The table below lists shear modulus, Poisson's ratio and volume per atom for 9 crystals of three elements. All values are calculated, using PBEsol in VASP.

| crystal | shear modulus (GPa) | Poisson's ratio | volume per atom (Å³) |
|---|---|---|---|
| TiTa2N3 (I4/mmm) | 161 | 0.292 | 10.15 |
| Sc3GaN4 (Cm) | 63 | 0.322 | 12.73 |
| GaInN2 (Pmc2_1) | 75 | 0.296 | 13.29 |
| HfRu2Sn (Heusler) | 118 | 0.275 | 16.12 |
| AlGaS3 (R3c) | 45 | 0.304 | 17.49 |
| BeMoO4 (I-4) | 27 | 0.352 | 19.73 |
| Al3BiAs2 (Imm2) | 33 | 0.271 | 25.57 |
| Mg4Te3Se (Cm) | 12 | 0.360 | 31.44 |
| Cd4Te3Se (Cm) | 14 | 0.357 | 32.67 |

Cd4Te3Se has the largest volume per atom, at 32.67 Å³. TiTa2N3 has the smallest, at 10.15 Å³. Volume per atom and shear modulus tend to go opposite ways. Where the volume per atom is larger, the shear modulus is usually lower.

HfRu2Sn and Sc3GaN4 go against this. HfRu2Sn has the larger volume per atom of the two (16.12 Å³ against 12.73 Å³), but its shear modulus is higher: 118 GPa against 63 GPa. Of these crystals, 3 contain nitrogen. Their mean volume per atom is 12.06 Å³, against 23.84 Å³ for the rest.